Change in volume per atom, distance to the site's neighbours and density of states near the Fermi level of point defects in crystals that contain zinc

Calculated values, PBEsol in VASP: change in volume per atom, distance to the site's neighbours and density of states near the Fermi level for 8 point defects in crystals that contain zinc, one row per crystal.

\begin{tabular}{lrrrrr}
\hline
crystal & crystal structure & defect & change in volume (\%) & mean distance to neighbours (Å) & DOS within 0.4 eV of the Fermi level (states/eV per atom) \\
\hline
ZrZn2Al & P4/mmm & 12.5\% Cd & 1.039 & 2.8830 & 0.4 \\
Zn & fcc & Bi-doped, cell of 27 atoms & 5.966 & 2.8826 & 0.3 \\
Ti2Zn3Ge3 & C2/m & 16.7\% Ga & 0.062 & 2.7854 & 0.4 \\
ZnCuSe2 & R3m & 12.5\% P & -1.861 & 2.2651 & 0.5 \\
MnZn & CsCl type & 12.5\% Ga & -0.376 & 2.5454 & 0.6 \\
ZrZnNi4 & F-43m & Ti-doped, cell of 24 atoms & -1.427 & 2.7536 & 0.7 \\
LiZn & Fd-3m & Cd-doped, cell of 32 atoms & 1.920 & 2.7253 & 0.3 \\
ZnAgPt2 & Pmmm & In-doped, +1\% biaxial strain in the (100) plane, cell of 32 atoms & 0.520 & 2.8219 & 0.3 \\
\hline
\end{tabular}

Bi-doped Zn has the largest change in volume per atom in the table (5.966 %), and ZnCuSe2 with 12.5% P has the smallest change in volume per atom (-1.861 %). I see a tendency for the change in volume per atom to be smaller where the density of states near the Fermi level is higher. I note ZrZn2Al with 12.5% Cd as an exception. Against In-doped ZnAgPt2, it has the higher density of states near the Fermi level (0.4 states/eV per atom against 0.3 states/eV per atom), while its change in volume per atom is larger (1.039 % against 0.520 %).